A table of mean nearest-neighbour distance and surface energy for films with (010) faces that contain nitrogen

Here we look at 9 films with (010) faces that contain nitrogen. For each one, the table gives the mean nearest-neighbour distance and surface energy as calculated with PET-OMAD-S using UPET 0.3.1.

```
crystal         crystal structure    film  mean nearest-neighbour distance (Å)  surface energy (J/m²)
CaMgC2N4(010)                C2/m   8.6 Å                                1.485                   0.65
YScInN3(010)                 Imm2   7.1 Å                                2.274                   1.01
AlGaPN(010)                    Cm   5.2 Å                                1.982                   1.02
Sc2GaN3(010)                 Immm   9.0 Å                                2.151                   1.03
Sc3In2N5(010)                Immm   9.2 Å                                2.218                   1.05
Si2SnN4(010)               P2_1/m   6.1 Å                                1.723                   1.98
TiNb2N3(010)                 Cmcm   7.6 Å                                2.111                   2.01
GaAl3N4(010)                   Cm   4.7 Å                                1.834                   2.29
Ta5NbC3N3(010)               Amm2  13.6 Å                                2.064                   3.42
```

The largest mean nearest-neighbour distance belongs to YScInN3(010), at 2.274 Å. At the other end sits CaMgC2N4(010), whose mean nearest-neighbour distance of 1.485 Å is the smallest in the table. A first guess might be that mean nearest-neighbour distance and surface energy go together, but in this table they show no clear relation.